Calculated values of density, electronic permittivity and mean nearest-neighbour distance for 8 crystals that contain calcium follow. Method: PBEsol. Program: VASP.

\begin{tabular}{lrrrr}
\hline
crystal & structure & density (g/cm³) & electronic relative permittivity & mean nearest-neighbour distance (Å) \\
\hline
Ca6TiO8 & Fm-3m & 3.4 & 3.89 & 2.1856 \\
CaMg2P2O8 & R3m & 3.4 & 3.16 & 1.6679 \\
Ca2As2O7 & C2/m & 3.6 & 3.14 & 1.8098 \\
CaHfF6 & Fm-3m & 3.6 & 1.95 & 2.0225 \\
Ca2ZrTiO6 & Fm-3m & 4.2 & 5.36 & 2.1147 \\
SrCaTi2O6 & R3 & 4.3 & 4.75 & 1.9811 \\
SrCaZrTiO6 & F-43m & 4.7 & 5.35 & 2.1261 \\
CaHfN2 & P4/nmm & 6.6 & 6.77 & 2.1034 \\
\hline
\end{tabular}

CaHfN2 has the highest electronic permittivity in the table (6.77), CaHfF6 the lowest electronic permittivity (1.95). Crystals with a higher density mostly have a higher electronic permittivity.

The tendency fails for Ca2As2O7 compared with Ca6TiO8: density 3.6 g/cm³ against 3.4 g/cm³, yet electronic permittivity 3.14 against 3.89, so its electronic permittivity is lower despite its higher density. CaHfF6 is also an exception: its density is higher than that of CaMg2P2O8 (3.6 g/cm³ against 3.4 g/cm³), yet its electronic permittivity, 1.95, is lower than the 3.16 of CaMg2P2O8.

Such calculations leave open whether all of these crystals can be made, and some have never existed beyond paper.